Computed lattice parameter a, minimum optical phonon frequency and density of crystals with the hcp structure

Below are the lattice parameter a, minimum optical phonon frequency and density of 6 crystals with the hcp structure, all calculated with optB86b-vdW in VASP.

```
crystal  a (Å)  min. optical phonon at Γ (cm⁻¹)  density (g/cm³)
Be        2.28                            463.4            1.871
Ru        2.70                            192.2           12.447
Zr        3.20                             71.9            6.632
Ag        2.89                             69.2           10.435
Pd        2.74                             65.7           11.818
Pt        2.75                            -25.1           20.907
```

There is a tendency for a higher minimum optical phonon frequency to come with a lower density. Against this, Ru has a higher minimum optical phonon frequency than Ag (192.2 cm⁻¹ against 69.2 cm⁻¹), while its density is higher: 12.447 g/cm³ against 10.435 g/cm³. Be has the highest minimum optical phonon frequency in the table, at 463.4 cm⁻¹, and Pt the lowest, at -25.1 cm⁻¹.

If a phonon frequency in the table is negative, read it as imaginary. That means the structure isn't stable in the form shown.